The maximum atomic spin moment and degree of spin polarisation near the Fermi level shown here for 7 crystals of the CsCl type come from LDA calculations run in Elk. All geometries were relaxed with PBEsol first, and the values here were calculated on those. The mean atomic mass is taken from the formula rather than from the calculations.

\begin{tabular}{lrrr}
\hline
crystal & mean atomic mass (u) & max. spin moment of an atom (μB) & degree of spin polarisation (\%) \\
\hline
CoSi & 43.51 & 0.282 & 37 \\
VFe & 53.39 & 0.744 & 57 \\
TiCu & 55.71 & 0.363 & 2 \\
ErMg & 95.78 & 2.340 & 86 \\
FePd & 81.13 & 2.966 & 87 \\
AlFe & 41.41 & 0.688 & 65 \\
MnNi & 56.82 & 3.282 & 54 \\
\hline
\end{tabular}

Crystals with a higher mean atomic mass tend to have a larger maximum atomic spin moment as well. Not every pair fits. The mean atomic mass of ErMg is higher than that of MnNi (95.78 u against 56.82 u), and still the maximum atomic spin moment of ErMg is smaller (2.340 μB against 3.282 μB). MnNi comes out on top for maximum atomic spin moment with 3.282 μB, while CoSi sits at the bottom with 0.282 μB. Although the mean atomic mass of TiCu (55.71 u) is close to that of MnNi (56.82 u), the maximum atomic spin moment is quite different: 0.363 μB for TiCu and 3.282 μB for MnNi.